**Volumes per atom for a set of crystals of space group P-3**

The table below lists the calculated volumes per atom of 11 crystals of space group P-3, obtained with PBE+U in VASP. Mean atomic masses need no calculation of this kind, since they follow from the formula.

<table>
<tr><th>crystal</th><th>mean atomic mass (u)</th><th>volume per atom (Å³)</th></tr>
<tr><td>Eu2Rh6Ir6P7</td><td>109.1</td><td>15.0</td></tr>
<tr><td>RbNiRe2O8</td><td>53.7</td><td>18.0</td></tr>
<tr><td>Na8Mn2Ag6O9</td><td>43.4</td><td>15.2</td></tr>
<tr><td>BaMn2P2O8</td><td>33.6</td><td>16.5</td></tr>
<tr><td>K14Mn2O9</td><td>32.0</td><td>21.4</td></tr>
<tr><td>SrV2Si2O8</td><td>28.7</td><td>15.3</td></tr>
<tr><td>CaNi2P2O8</td><td>26.7</td><td>13.6</td></tr>
<tr><td>Li3Mn2AgF12</td><td>25.9</td><td>12.1</td></tr>
<tr><td>Na14Mn2O9</td><td>23.0</td><td>14.8</td></tr>
<tr><td>Li4Cr5O12</td><td>22.8</td><td>9.7</td></tr>
<tr><td>Li14Mn2O9</td><td>14.0</td><td>9.7</td></tr>
</table>

If the rows are compared pairwise, the one with the larger volume per atom usually also has the higher mean atomic mass. Against the tendency, K14Mn2O9 combines a larger volume per atom than Eu2Rh6Ir6P7 (21.4 Å³ against 15.0 Å³) with a mean atomic mass that is lower (32.0 u against 109.1 u).

For Eu2Rh6Ir6P7 the volume per atom is 15.0 Å³, for Na14Mn2O9 it is 14.8 Å³, nearly equal. Their mean atomic mass, however, is 109.1 u and 23.0 u respectively. Averaged over the 3 crystals that contain lithium, the volume per atom comes to 10.5 Å³, compared with 16.2 Å³ for the rest. Going down a group for a single element gives the series Li14Mn2O9 9.7 Å³, Na14Mn2O9 14.8 Å³, K14Mn2O9 21.4 Å³, along which the volume per atom increases at every step.